Calculations with LDA in CP2K gave the electron affinity, band gap and surface energy shown here. The set covers 8 films that contain sodium.

| crystal | crystal structure | film | electron affinity (eV) | band gap (eV) | surface energy (J/m²) |
|---|---|---|---|---|---|
| Na2Te(111) | antifluorite | 8.2 Å | 2.3 | 2.2 | 0.263 |
| NaMgSb(001) | P4/nmm | 7.6 Å | 2.2 | 1.2 | 0.304 |
| Na2Se(110) | antifluorite | 4.8 Å | 2.6 | 2.0 | 0.424 |
| Na3Bi(10-10) | P6_3/mmc | 4.7 Å | 2.6 | 0.2 | 0.519 |
| NaNO2(010) | Imm2 | 8.1 Å | 4.7 | 1.7 | 0.540 |
| NaSbO2(001) | C2/c | 8.7 Å | 3.2 | 1.6 | 0.593 |
| NaYAsBr(11-20) | R3m | 4.1 Å | 3.1 | 1.4 | 0.738 |
| NaBiS2(11-20) | R-3m | 6.0 Å | 4.3 | 0.3 | 0.823 |

A higher surface energy usually goes with a larger electron affinity in this table. NaYAsBr(11-20) goes against this. Its surface energy is higher than that of NaNO2(010) (0.738 J/m² against 0.540 J/m²). Yet its electron affinity is smaller (3.1 eV against 4.7 eV). The electron affinity spans from 2.2 eV for NaMgSb(001) to 4.7 eV for NaNO2(010).